Crystals that contain silicon: volume per atom and density

Calculated values of the volume per atom and density follow for 8 crystals that contain silicon. The method is PET-OMAD-S, and the program is UPET 0.3.1. Mean atomic masses are obtained from the formulas, independently of any calculation.

| crystal | structure | mean atomic mass (u) | volume per atom (Å³) | density (g/cm³) |
|---|---|---|---|---|
| BaAl2Si2 | Pnma | 49 | 22.8 | 3.602 |
| Ta3NiSi4 | Pm | 89 | 14.3 | 10.354 |
| SiGe3 | Cm | 61 | 22.0 | 4.651 |
| Y3Si6N11 | P4bm | 29 | 11.9 | 4.129 |
| SiC4 | R-3m | 15 | 7.5 | 3.363 |
| VSi | Pnma | 40 | 12.8 | 5.123 |
| Si2Sn | antifluorite | 58 | 22.4 | 4.314 |
| VCoSi | Pnma | 46 | 11.7 | 6.550 |

Highest value of volume per atom: BaAl2Si2, 22.8 Å³. Lowest value: SiC4, 7.5 Å³. The mean atomic mass and the volume per atom tend to rise together. Ta3NiSi4 and BaAl2Si2 run against this tendency. Ta3NiSi4 has the higher mean atomic mass, 89 u against 49 u, but its volume per atom, 14.3 Å³, is smaller than the 22.8 Å³ of BaAl2Si2.